## A comparison of outward shift of the neighbours, maximum shift of a host atom and defect formation energy among point defects in crystals that contain molybdenum

The following table summarises calculated outward shift of the neighbours, maximum shift of a host atom and defect formation energy for 18 point defects in crystals that contain molybdenum, obtained with MACE-MPA-0 in MACE.

| crystal | crystal structure | defect | mean outward shift of neighbours (Å) | max. shift of a host atom (Å) | defect formation energy (eV) |
|---|---|---|---|---|---|
| W3MoSi7Ge | Amm2 | Mo-on-W antisite (next to 10 Si), cell of 24 atoms | 0.0 | 0.01 | -0.44 |
| NbWMo2 | Cmm2 | Mo vacancy (8-fold site), cell of 35 atoms | 0.0 | 0.04 | 3.43 |
| MoS2 | – | S vacancy, sheet, cell of 35 atoms | 0.0 | 0.06 | 1.17 |
| ZrMoN2 | P-6m2 | Zr-on-Mo antisite, cell of 36 atoms | 0.1 | 0.06 | -2.47 |
| NbMo | Cmm2 | Nb vacancy (site 3 of 3), cell of 23 atoms | 0.0 | 0.06 | 3.55 |
| MoAsP | Cm | Mo-on-As antisite (6-fold site), cell of 36 atoms | 0.0 | 0.06 | 1.71 |
| Ru6WMo | P-6m2 | W-on-Ru antisite (site 1 of 2), cell of 24 atoms | 0.0 | 0.07 | 0.57 |
| WMoSi4 | P4/mmm | Si vacancy (next to 1 Mo, 5 Si and 4 W), cell of 23 atoms | 0.0 | 0.09 | 2.21 |
| Mo4Se7S | – | Se vacancy (site 1 of 3), sheet, cell of 35 atoms | 0.1 | 0.10 | 2.28 |
| W3MoSi8 | P2/m | Si vacancy (site 1 of 4), cell of 23 atoms | 0.0 | 0.10 | 1.95 |
| NbMoN2 | P3m1 | Mo vacancy (site 2 of 2), cell of 31 atoms | 0.0 | 0.12 | 0.96 |
| Ti3Al8Mo | Imm2 | Al vacancy (site 6 of 8), cell of 23 atoms | 0.0 | 0.12 | 1.73 |
| TiNb2MoN4 | P-3m1 | Mo vacancy, cell of 31 atoms | 0.0 | 0.13 | 1.45 |
| TaAl7CuMo2 | Cm | Al vacancy (next to 7 Al, 3 Mo and 2 Ta), cell of 32 atoms | 0.0 | 0.15 | 2.27 |
| MoTeS | – | Te-on-S antisite, sheet, cell of 36 atoms | 0.1 | 0.17 | 0.69 |
| MoSi3C4 | P3m1 | Si-on-Mo antisite, cell of 32 atoms | -0.1 | 0.17 | 0.27 |
| CrWMo2N4 | P3m1 | Mo vacancy (site 2 of 2), cell of 31 atoms | 0.0 | 0.20 | 0.99 |
| MoTeSe | – | Mo-on-Se antisite, sheet, cell of 36 atoms | 0.2 | 0.25 | 3.73 |

At 3.73 eV, the defect formation energy of the Mo-on-Se antisite in MoTeSe is highest among these crystals, and at -2.47 eV, that of the Zr-on-Mo antisite in ZrMoN2 is lowest. Within this set, the defect formation energy of a crystal gives little indication of its outward shift of the neighbours. The 4 crystals that contain nitrogen have a mean defect formation energy of 0.23 eV, while the mean for the remaining crystals is 1.79 eV.